Calculations with PBE in VASP have given us the density and lattice parameter a of 13 crystals of space group P-43m that contain indium, which are set out in the table below. Unlike the other columns, the mean atomic mass was not calculated but taken from the formula of each crystal.

```
crystal   density (g/cm³)   a (Å)  mean atomic mass (u)
InCdS3O4            4.125  5.3832                  43.0
In3SbO4             3.366  6.3958                  66.3
Cs4In               2.199  7.8737                 129.3
In4Sb3As            5.374  6.5259                 112.4
In3AgO4             5.391  5.4182                  64.5
AlIn3As4            4.984  6.0628                  83.9
ScIn4               5.241  5.4202                 100.8
GaIn3P4             4.469  5.8476                  67.3
In4H3               5.751  5.1111                  66.0
Ga3InP4             4.188  5.6217                  56.0
In3BAs4             5.447  5.8449                  81.9
In4SbAs3            5.345  6.3034                 100.7
InB3As4             5.298  5.1934                  55.9
```

There is a general tendency for the lattice parameter a to be larger where the mean atomic mass is higher, even if not every crystal follows it. This tendency does not hold everywhere. ScIn4 has a higher mean atomic mass than In3SbO4 (100.8 u against 66.3 u), yet its lattice parameter a of 5.4202 Å is smaller than the 6.3958 Å of In3SbO4.

The lattice parameter a ranges from 5.1111 Å for In4H3 up to 7.8737 Å for Cs4In. In3SbO4 and In4H3 have almost the same mean atomic mass (66.3 u and 66.0 u), yet their lattice parameter a differs clearly, at 6.3958 Å and 5.1111 Å.